We calculated the gap between filled and empty levels, outward shift of the neighbours and maximum shift of a host atom of 7 point defects in crystals that contain zinc with rev-vdW-DF2 in VASP 6.6.1, and the results are listed below.

```
crystal   crystal structure                                      defect  gap between filled and empty levels (eV)  mean outward shift of neighbours (Å)  max. shift of a host atom (Å)
ZnIn2S4                 R3m         In-on-Zn antisite, cell of 28 atoms                                      0.00                                 0.107                          0.143
ZnCdH4O4               P2/m   O vacancy (3-fold site), cell of 29 atoms                                      2.73                                -0.893                          1.054
Zn3CdCl8               R-3m         Cd-on-Zn antisite, cell of 24 atoms                                      3.68                                 0.125                          0.137
Zn3GeO4                 R3m  Zn vacancy (3-fold site), cell of 31 atoms                                      0.62                                 0.056                          1.706
ZnPbS2               P6_3mc                Pb vacancy, cell of 31 atoms                                      0.00                                -0.217                          0.223
ZnSnSeS                 R3m          Se-on-S antisite, cell of 28 atoms                                      0.78                                 0.075                          0.088
ZnCdHgS3                 C2   S vacancy (site 4 of 4), cell of 23 atoms                                      0.84                                -0.155                          1.073
```

On average, the gap between filled and empty levels is 2.42 eV for the 3 crystals that contain cadmium and 0.35 eV for the rest. Knowing the gap between filled and empty levels of a crystal here tells you little about its maximum shift of a host atom.